Computed minimum direct gaps in crystals that contain arsenic

The table lists the minimum direct gaps of 12 crystals that contain arsenic, calculated with PBE in CP2K 2026.2. The geometries come from an earlier relaxation with PBEsol. Unlike the other columns, the mean atomic mass is not calculated but taken from the formula of each crystal.

```
crystal      structure  mean atomic mass (u)  minimum direct gap (eV)
AlGa2AsP2         Imm2                  50.5                     1.61
Al2GaAs3          P3m1                  58.1                     1.10
Al2GaAsP2         Imm2                  43.4                     1.58
Ga2InAs2P         Imm2                  72.5                     0.32
Al3As2N          I-4m2                  40.8                     0.29
Ca4SbAsO          I4mm                  53.3                     1.35
Ga5As2P3          Imm2                  59.1                     1.15
AuAsO2            R-3m                  76.0                     1.68
MgAs2O6       P4_2/mnm                  30.0                     0.54
Al2AsP             R3m                  40.0                     2.24
Al2BAs3           P3m1                  48.3                     0.42
Sr2Zn3As2O2     I4/mmm                  61.5                     0.75
```

The largest minimum direct gap in the table belongs to Al2AsP (2.24 eV), the smallest to Al3As2N (0.29 eV). Knowing the minimum direct gap of a crystal in this table says little about its mean atomic mass.